**Selenium interstitials: calculated maximum shift of a host atom and defect formation energy**

I ran r2SCAN+D3(BJ) calculations in the unnamed code for 6 selenium interstitials, and the table below gives the maximum shift of a host atom and defect formation energy that came out of them.

\begin{tabular}{lrrrr}
\hline
crystal & crystal structure & defect & max. shift of a host atom (Å) & defect formation energy (eV) \\
\hline
Hf3Sn3Te4Se2S6 & P3 & Se interstitial, cell of 37 atoms & 0.353 & 0.66 \\
Bi3Sb3Te5Se4 & Cm & Se interstitial, cell of 31 atoms & 1.240 & 0.73 \\
Se & P3\_121 & Se interstitial, cell of 28 atoms & 0.976 & 1.25 \\
WMo3Se8 & P-6m2 & Se interstitial, cell of 37 atoms & 1.691 & 2.22 \\
NbWSe4 & P-6m2 & Se interstitial, cell of 55 atoms & 1.201 & 2.22 \\
TiSe2 & P6\_3mc & Se interstitial, cell of 25 atoms & 0.291 & 4.36 \\
\hline
\end{tabular}

Of all the crystals in the table, the Se interstitial in WMo3Se8 has the largest maximum shift of a host atom, at 1.691 Å, while the Se interstitial in TiSe2 has the smallest, at 0.291 Å. Between the maximum shift of a host atom and the defect formation energy I can see no clear relation in this table.

These are neutral defects, and their energies assume the atoms are exchanged with the pure elements.